**Computed lattice parameter a, minimum direct gap and effective electron mass for crystals of the CsCl type**

For 6 crystals of the CsCl type, we calculated the lattice parameter a, minimum direct gap and effective electron mass with PBE, using VASP, and the results are collected in the table below.

| crystal | a (Å) | minimum direct gap (eV) | electron mass (mₑ) |
|---|---|---|---|
| NaF | 2.8614 | 5.974 | 0.5 |
| NaCl | 3.4995 | 4.460 | 0.4 |
| CsH | 3.8585 | 2.737 | 0.4 |
| CsBr | 4.3923 | 4.261 | 0.3 |
| NaBr | 3.7301 | 3.468 | 0.3 |
| CsAu | 4.3739 | 1.765 | 0.3 |

The lattice parameter a and the effective electron mass largely run against each other, so a larger lattice parameter a mostly comes with a smaller effective electron mass. Compare CsH with NaBr. The lattice parameter a is larger for CsH (3.8585 Å against 3.7301 Å), but the effective electron mass of CsH is larger (0.4 mₑ against 0.3 mₑ).